The 8 crystals that contain boron in the table are listed with their formation energy, volume per atom and band gap. These were obtained from calculations with r2SCAN in VASP. Unlike the other columns, the mean atomic mass is fixed by the chemical formula.

| crystal | structure | mean atomic mass (u) | formation energy (eV/atom) | volume per atom (Å³) | band gap (eV) |
|---|---|---|---|---|---|
| AlPd6BBi | P-6 | 98 | -0.39 | 15.04 | 0.00 |
| In3BSb2As2 | Amm2 | 94 | 0.03 | 27.41 | 0.00 |
| Al3BSb4 | Pmm2 | 72 | 0.33 | 26.79 | 0.00 |
| Mo5B6 | Cmmm | 50 | -0.46 | 9.88 | 0.00 |
| BAs | wurtzite | 43 | -0.10 | 13.70 | 1.33 |
| Ga2B3N5 | Cm | 24 | -0.80 | 7.86 | 3.45 |
| KNa2BN2 | I4/mmm | 21 | -0.69 | 15.10 | 2.50 |
| LiBO2 | I-42d | 12 | -2.61 | 7.13 | 8.08 |

In most cases, a crystal whose mean atomic mass is higher has a smaller band gap. An exception: Ga2B3N5, with a higher mean atomic mass than KNa2BN2 (24 u against 21 u), has a band gap of 3.45 eV, which is larger than the 2.50 eV of KNa2BN2.